## Results for crystals that contain cadmium: minimum direct gap and effective electron mass

Using GPAW 26.7.0 with PW91, I calculated the minimum direct gap and effective electron mass of 8 crystals that contain cadmium, and these are the values.

| crystal | minimum direct gap (eV) | electron mass (mₑ) |
|---|---|---|
| CsCdF3 (cubic perovskite) | 4.26 | 0.41 |
| BeCdSeS (R3m) | 1.83 | 0.18 |
| MgCdSeS (R3m) | 1.59 | 0.16 |
| CdPbTeSe (Pmm2) | 1.30 | 0.28 |
| ZnCdSeS (R3m) | 1.02 | 0.10 |
| CsCdBr3 (cubic perovskite) | 1.01 | 0.14 |
| ZnCdTe2 (P-4m2) | 0.73 | 0.06 |
| Zn3CdO4 (Amm2) | 0.37 | 0.11 |

Crystals with a larger effective electron mass mostly have a larger minimum direct gap as well. Compared with BeCdSeS, CdPbTeSe has a larger effective electron mass (0.28 mₑ against 0.18 mₑ) and still a minimum direct gap that is smaller (1.30 eV against 1.83 eV). The 3 crystals that contain zinc have a mean minimum direct gap of 0.71 eV, the others one of 2.00 eV.